We calculate the basal-plane product of resistivity and mean free path, heat capacity at 300 K, Drude plasma energy and formation energy of 7 crystals that contain aluminium with PBEsol, using VASP 6.6.1, and collect the values in the table below.

```
crystal	basal-plane product of resistivity and mean free path (×10⁻¹⁶ Ω m²)	isobaric heat capacity at 300 K (J/(K·mol of atoms))	Drude plasma energy (eV)	formation energy (eV/atom)
Al3Pt2 (P-3m1)	14.35	23.0	5.4	-1.00
AlNi (WC type)	13.94	22.8	6.2	-0.48
Al3NiRhRu (P4mm)	13.81	22.6	4.4	-0.83
Al3Mo2 (I4/mmm)	11.43	22.9	4.3	-0.09
Al2SbP (R-3m)	9.74	23.9	6.7	-0.17
Al2CoRu (P4/mmm)	9.53	22.5	5.2	-0.62
AlAg (NiAs type)	9.38	24.7	7.1	-0.08
```

Al2CoRu marks the lower end of the heat capacity at 300 K values with 22.5 J/(K·mol of atoms), and AlAg the upper end with 24.7 J/(K·mol of atoms). Ranking the crystals by Drude plasma energy and by heat capacity at 300 K gives broadly similar orders, with a higher Drude plasma energy usually meaning a higher heat capacity at 300 K. The tendency does not hold between Al2CoRu and Al3Mo2: the Drude plasma energy is 5.2 eV for Al2CoRu and 4.3 eV for Al3Mo2, but the heat capacity at 300 K is 22.5 J/(K·mol of atoms) for Al2CoRu and 22.9 J/(K·mol of atoms) for Al3Mo2, so Al2CoRu has the lower heat capacity at 300 K.